The table lists 8 films that contain phosphorus with their surface energy and band gap. All values were calculated with PBE in VASP 6.6.1.

\begin{tabular}{lrrrr}
\hline
crystal & crystal structure & film & surface energy (J/m²) & band gap (eV) \\
\hline
Ru2AsP(010) & Pmc2\_1 & 19.4 Å & 1.87 & 0.00 \\
MoPH(11-20) & P-6m2 & 9.1 Å & 1.55 & 0.00 \\
AlGa4P5(100) & I-4 & 17.4 Å & 1.12 & 1.19 \\
NaMnP(100) & P4/nmm & 9.4 Å & 0.94 & 0.00 \\
KMnP(100) & P4/nmm & 3.8 Å & 0.64 & 0.00 \\
BaZnPF(100) & P4/nmm & 4.2 Å & 0.56 & 1.22 \\
Ga6Sb3AsP2(10-10) & P31m & 18.7 Å & 0.32 & 0.18 \\
LiPS3(110) & C2/m & 16.9 Å & 0.03 & 1.98 \\
\hline
\end{tabular}

On the whole, the band gap is smaller where the surface energy is higher. This is a tendency, not a law. Compare AlGa4P5(100) and KMnP(100). The surface energy of AlGa4P5(100) is higher, at 1.12 J/m² against 0.64 J/m². Yet its band gap is larger: 1.19 eV against 0.00 eV.